The following 18 crystals that contain cadmium were calculated with LDA, using CP2K 2026.2. For each crystal the table shows the density, formation energy and band gap.

```
crystal        structure  density (g/cm³)  formation energy (eV/atom)  band gap (eV)
ZnCdTe2             R-3m              7.4                     −0.2058           0.00
Zn4CdTe4Se          R-3m              7.2                     −0.2171           0.00
CaCd2BiAs           P3m1              7.1                     −0.4661           0.00
MnCdTe2            P-3m1              7.1                     −0.0751           0.00
HgCdSe2              R3m              7.0                     −0.3638           0.00
CdSnO2              P4mm              6.7                     −1.0602           0.33
CdSn5O6             P4mm              6.7                     −1.2553           0.00
MgCdPb2As4           I-4              6.3                     −0.0700           0.00
CdCu2SnTe4          Aem2              6.2                     −0.1087           0.00
CdS            NiAs type              6.1                     −0.5465           0.48
Zn2CdTe2S             Cm              5.7                     −0.5139           0.68
Cd2SeS                C2              5.4                     −0.5963           0.59
CdAsP         I2_12_12_1              5.3                     −0.0367           0.46
Mg4CdTe4Se          R-3m              5.3                     −0.7460           0.00
Al2CdTe4             I-4              5.2                     −0.4550           1.72
ZnCdAsBr             R3m              5.1                     −0.3287           0.00
MgCd2Se2S           Imm2              4.7                     −0.8054           1.06
Y6AlGaCd2S14          P3              4.6                     −1.7525           1.98
```

Crystals with a higher density mostly have a smaller band gap, though this is a tendency and not a strict rule. CdS and ZnCdAsBr go against this trend. CdS has the higher density of the two (6.1 g/cm³ against 5.1 g/cm³), yet its band gap (0.48 eV) is larger than that of ZnCdAsBr (0.00 eV). The same kind of deviation appears when CdSnO2 is compared with Mg4CdTe4Se. The density is higher for CdSnO2 than for Mg4CdTe4Se, at 6.7 g/cm³ and 5.3 g/cm³ respectively, whereas the band gap is larger for CdSnO2 than for Mg4CdTe4Se, at 0.33 eV against 0.00 eV. The density ranges from 4.6 g/cm³ for Y6AlGaCd2S14 to 7.4 g/cm³ for ZnCdTe2. One should expect band gaps from LDA to be smaller than measured band gaps.